**Calculated band gap, maximum zone-centre phonon frequency without LO shift, mean nearest-neighbour distance and minimum optical phonon frequency for crystals that contain potassium**

The band gap, maximum zone-centre phonon frequency without LO shift, mean nearest-neighbour distance and minimum optical phonon frequency of 13 crystals that contain potassium were computed in VASP 6.6.1 at the PBE level and are listed here.

```
crystal,band gap (eV),"max. phonon at Γ, no LO shift (cm⁻¹)",mean nearest-neighbour distance (Å),min. optical phonon at Γ (cm⁻¹)
RbKIBr (P4/mmm),3.976,102.1,3.543,29.26
CsKAu2 (P4/mmm),0.266,115.2,3.542,29.87
KPd2As2 (P4/mmm),0.000,203.6,2.741,75.55
Rb3K3Ag2O2 (P-4m2),0.211,260.0,2.975,34.35
KMgAs (P4/nmm),1.123,289.2,2.988,97.61
CsKPtBr3Cl3 (R3m),1.626,303.2,2.684,15.85
K2PtCl6 (Fm-3m),1.780,328.1,2.609,-26.86
KNaNbVO6 (Pmmm),0.527,811.9,2.084,-567.62
KTaO3 (Cmcm),4.088,874.9,2.044,-71.27
K3NaCr2O8 (P-3m1),2.908,958.8,1.941,28.94
KBe2BO3F2 (R32),6.037,1273.0,1.612,80.20
KNbH3 (cubic perovskite),0.000,1303.6,2.157,176.35
K2PdC2 (P-3m1),1.383,1815.6,2.127,51.20
```

Of all entries, RbKIBr reaches the largest mean nearest-neighbour distance (3.543 Å) and KBe2BO3F2 the smallest (1.612 Å). In most pairs, the crystal with the higher maximum zone-centre phonon frequency without LO shift has the smaller mean nearest-neighbour distance. KNbH3 and KTaO3 run against this tendency: KNbH3 has the higher maximum zone-centre phonon frequency without LO shift (1303.6 cm⁻¹ against 874.9 cm⁻¹), yet its mean nearest-neighbour distance is larger, 2.157 Å against 2.044 Å. Likewise, the maximum zone-centre phonon frequency without LO shift of K2PdC2 is higher than that of K3NaCr2O8, 1815.6 cm⁻¹ against 958.8 cm⁻¹, yet the mean nearest-neighbour distance of K2PdC2 is larger, 2.127 Å against 1.941 Å. Calculations with PBE usually underestimate band gaps relative to measurement. Phonon frequencies below zero in this table are imaginary frequencies and mark the structure as unstable in this form. Calculations of this kind do not show whether all of these crystals can be made. Some exist only on paper.